# Calculated defect formation energy, maximum shift of a host atom and outward shift of the neighbours of point defects in crystals that contain oxygen

Using MACE-MPA-0 in MACE 0.3.16, we calculate the defect formation energy, maximum shift of a host atom and outward shift of the neighbours for each of 6 point defects in crystals that contain oxygen. The table shows the values.

\begin{tabular}{lrrrrr}
\hline
crystal & crystal structure & defect & defect formation energy (eV) & max. shift of a host atom (Å) & mean outward shift of neighbours (Å) \\
\hline
NaTi2BiO6 & R3 & Bi-on-Ti antisite (6-fold site), cell of 40 atoms & 7.1 & 0.393 & 0.22 \\
Si3SnO8 & C2/m & O vacancy (next to 2 Si and 1 Sn), cell of 47 atoms & 5.1 & 0.354 & 0.02 \\
SrSb2O6 & P-31m & O vacancy, cell of 26 atoms & 4.3 & 0.157 & -0.01 \\
CdCu2SnO4 & P312 & O vacancy (4-fold site), cell of 23 atoms & 3.5 & 0.591 & -0.25 \\
SnPbO3 & R3c & Pb-on-Sn antisite, cell of 30 atoms & 2.5 & 0.116 & 0.08 \\
Ir3RuO8 & Immm & Ru-on-Ir antisite (site 2 of 2), cell of 24 atoms & -0.7 & 0.009 & 0.00 \\
\hline
\end{tabular}

Of all entries, the Bi-on-Ti antisite in NaTi2BiO6 shows the highest defect formation energy (7.1 eV) and the Ru-on-Ir antisite in Ir3RuO8 the lowest defect formation energy (-0.7 eV). As a tendency, the table pairs a larger maximum shift of a host atom with a higher defect formation energy. The O vacancy in CdCu2SnO4 and the O vacancy in Si3SnO8 go against this tendency. The maximum shift of a host atom of the O vacancy in CdCu2SnO4 is larger (0.591 Å against 0.354 Å), yet its defect formation energy is lower (3.5 eV against 5.1 eV). The defects are neutral, and their energies refer to atoms exchanged with the pure elements.